Band gap and lattice parameter a across crystals of space group I-42m

The table lists the band gap and lattice parameter a of 7 crystals of space group I-42m, calculated with vdW-DF-cx in SIESTA. Unlike the other columns, the mean atomic mass follows directly from the formula.

```
crystal     band gap (eV)  mean atomic mass (u)   a (Å)
Si5Sn3               0.00                  62.1  7.4181
LiZr4CuSb6           0.00                  97.2  5.6022
SrCaPb2O6            0.00                  63.8  5.8261
ZnAg2SnS4            0.19                  66.0  5.4995
SrCaSn2O6            1.66                  46.1  5.6395
Hf3TiO8              3.37                  59.3  5.0116
ZrHf3O8              4.33                  62.9  5.0654
```

- Across the table, band gap and lattice parameter a mostly move in opposite directions, a larger band gap usually meaning a smaller lattice parameter a.
- SrCaSn2O6 runs against this trend: its band gap is larger than that of LiZr4CuSb6 (1.66 eV against 0.00 eV), yet its lattice parameter a, at 5.6395 Å, is larger than the 5.6022 Å of LiZr4CuSb6.
- The 4 crystals that contain oxygen have a mean band gap of 2.34 eV, the others 0.06 eV.